Point defects in crystals that contain niobium compared by change in volume per atom, distance to the site's neighbours and substitution energy

Here we have 11 point defects in crystals that contain niobium. For each one, the change in volume per atom, distance to the site's neighbours and substitution energy were calculated with PBEsol in VASP.

```
crystal    crystal structure                                                              defect  change in volume (%)  mean distance to neighbours (Å)  substitution energy (eV)
HfNbCN                   R3m                                          Bi-doped, cell of 28 atoms                  3.50                            2.378                       6.4
Ti3NbC4                 Pmmm                                          Si-doped, cell of 32 atoms                  3.36                            2.345                       3.2
Ti2Nb2CN3               Pmmm                                          Sn-doped, cell of 32 atoms                  2.41                            2.194                       6.0
NbC                   I4/mmm  P-doped, +1.6% biaxial strain in the (001) plane, cell of 32 atoms                  1.30                            2.423                       0.8
HfTaNb2C4             P4/mmm                                          Sn-doped, cell of 32 atoms                  1.28                            2.291                       5.4
NbCo4Mo                F-43m                                          Zr-doped, cell of 24 atoms                  1.04                            2.804                      -0.3
NbCu3Se4               P-42m   Sb-doped, −3% biaxial strain in the (001) plane, cell of 32 atoms                  0.01                            2.684                       4.3
Nb2InC              P6_3/mmc                                          Sn-doped, cell of 32 atoms                 -0.15                            3.076                      -0.1
Nb3B2                 P4/mbm                                           W-doped, cell of 30 atoms                 -0.59                            2.426                       0.5
Nb2AsC              P6_3/mmc                                           P-doped, cell of 32 atoms                 -0.64                            2.602                      -0.5
NbRu2Mo               P4/mmm                                           V-doped, cell of 32 atoms                 -0.90                            2.727                       0.0
```

Put the substitution energy next to the distance to the site's neighbours. Where the substitution energy is higher, the distance to the site's neighbours is mostly smaller. Compare Bi-doped HfNbCN with Sn-doped HfTaNb2C4. The substitution energy is 6.4 eV for Bi-doped HfNbCN and 5.4 eV for Sn-doped HfTaNb2C4. The distance to the site's neighbours is 2.378 Å for Bi-doped HfNbCN and 2.291 Å for Sn-doped HfTaNb2C4. So here the trend breaks, since the distance to the site's neighbours of Bi-doped HfNbCN is larger. In the table, Bi-doped HfNbCN has the highest substitution energy. That value is 6.4 eV. At the other end sits P-doped Nb2AsC, with -0.5 eV. Each defect is neutral. The energy is for atoms swapped with the pure elements.